This table gives calculated values of the mean nearest-neighbour distance and density for 8 crystals that contain manganese, with every calculation done in SevenNet at the SevenNet-0 level.

```
crystal	structure	mean nearest-neighbour distance (Å)	density (g/cm³)
MnCO3	R-3c	1.485	3.55
MnFeB8	P2/m	1.767	4.55
TiMnP2	P-3m1	2.418	4.65
Sr2MnSnO6	I4/m	2.095	5.83
NbMnP2	P-3m1	2.421	5.83
NbMn2Al	Heusler	2.600	7.05
Mn2CoNiP2	P2_1/m	2.250	7.09
LaMn2Ge2	I4/mmm	2.599	7.14
```

- Of all the crystals in the table, NbMn2Al has the largest mean nearest-neighbour distance at 2.600 Å, while MnCO3 has the smallest mean nearest-neighbour distance at 1.485 Å.
- In most cases, the crystals with a higher density are also the ones whose mean nearest-neighbour distance is larger, so the two properties tend to rise together.
- Not all crystals fit this pattern, as the case of Mn2CoNiP2 and NbMnP2 shows: the density of Mn2CoNiP2 is higher (7.09 g/cm³ against 5.83 g/cm³), while its mean nearest-neighbour distance is smaller (2.250 Å against 2.421 Å).